**Calculated density of states near the Fermi level and Fermi velocity of crystals with the fluorite structure**

We calculated the density of states near the Fermi level and Fermi velocity of 9 crystals with the fluorite structure with PW91, using FLEUR MaX-R8.1. The values are collected below. The crystal structures were relaxed beforehand with PBEsol. Only the mean atomic mass is not a calculated value. It is derived from the formula.

\begin{tabular}{lrrr}
\hline
crystal & mean atomic mass (u) & DOS within 0.2 eV of the Fermi level (states/eV per atom) & mean Fermi velocity (×10⁵ m/s) \\
\hline
TiH2 & 16.6 & 0.57 & 1.9 \\
VH2 & 17.7 & 0.46 & 3.5 \\
NbH2 & 31.6 & 0.33 & 5.5 \\
TiSi2 & 34.7 & 1.09 & 3.5 \\
NiSi2 & 38.3 & 0.29 & 6.7 \\
CoSi2 & 38.4 & 0.34 & 7.6 \\
LaH2 & 47.0 & 0.32 & 5.0 \\
RuSi2 & 52.4 & 0.75 & 5.6 \\
LuH2 & 59.0 & 0.19 & 7.2 \\
\hline
\end{tabular}

Crystals with a higher Fermi velocity mostly have a higher mean atomic mass as well. An exception appears with NiSi2, whose Fermi velocity of 6.7 ×10⁵ m/s exceeds that of LaH2 (5.0 ×10⁵ m/s). Its mean atomic mass, 38.3 u, is nevertheless lower than that of LaH2, 47.0 u.